## Calculated density and lattice parameter a of crystals of space group Pca2_1

The 8 crystals of space group Pca2_1 in the table are listed with their density and lattice parameter a. These were obtained from calculations with PET-OMAD-S in UPET.

| crystal | density (g/cm³) | a (Å) |
|---|---|---|
| HfO2 | 10.67 | 5.21 |
| PdPtSe4 | 8.85 | 6.14 |
| HfSe2 | 8.42 | 6.59 |
| PdTeSe | 8.07 | 6.36 |
| ZrO2 | 6.08 | 5.25 |
| GaAlN2 | 4.74 | 5.45 |
| ZrS2 | 4.42 | 6.35 |
| AlBN2 | 3.50 | 4.78 |

The largest lattice parameter a belongs to HfSe2 (6.59 Å), the smallest lattice parameter a to AlBN2 (4.78 Å). No clear connection between the lattice parameter a and the density can be seen here.

The lattice parameter a is almost equal for PdTeSe and ZrS2, at 6.36 Å and 6.35 Å. Their density differs clearly: 8.07 g/cm³ against 4.42 g/cm³. Mean lattice parameter a: 6.36 Å for the 3 crystals that contain selenium, 5.41 Å for the rest.